The following table contains calculated values of the mean nearest-neighbour distance and density for 8 crystals of space group Pmmm that contain aluminium. The calculations were carried out in MACE 0.3.16 with MACE-MPA-0. The mean atomic mass in the table is not a result of the calculations but follows from the formula.

```
crystal     mean nearest-neighbour distance (Å)  density (g/cm³)  mean atomic mass (u)
VAlB4                                     1.924             4.14                  20.2
TaAlB4                                    1.957             7.85                  41.9
NbAlB4                                    1.957             5.07                  27.2
AlNiCu                                    2.391             5.59                  49.7
AlCo2Pt                                   2.495            11.04                  85.0
Ta2Al12WMo                                2.655             6.72                  60.3
Ta3Al5                                    2.745             8.66                  84.7
Ti2AlGa                                   2.793             5.03                  48.1
```

For most entries, a higher mean atomic mass is accompanied by a larger mean nearest-neighbour distance. AlCo2Pt and Ti2AlGa run against this tendency. Although AlCo2Pt has the higher mean atomic mass (85.0 u, compared with 48.1 u for Ti2AlGa), its mean nearest-neighbour distance of 2.495 Å is smaller than the 2.793 Å of Ti2AlGa. The largest mean nearest-neighbour distance in the table is found for Ti2AlGa (2.793 Å), the smallest for VAlB4 (1.924 Å).